The table holds 6 crystals of space group P-42_1m that contain nitrogen with their band gap and lattice parameter a, all calculated with PBE using VASP.

```
crystal     band gap (eV)   a (Å)
Hf4CN                0.00  5.3787
HfTiN                0.00  5.1714
Sc2Si3N4O3           2.35  7.5019
Lu2Si3N4O3           2.64  7.5603
Y2Si3N4O3            2.83  7.6386
La2Si3N4O3           2.93  7.8243
```

As a rough rule, a larger lattice parameter a comes with a larger band gap in these crystals.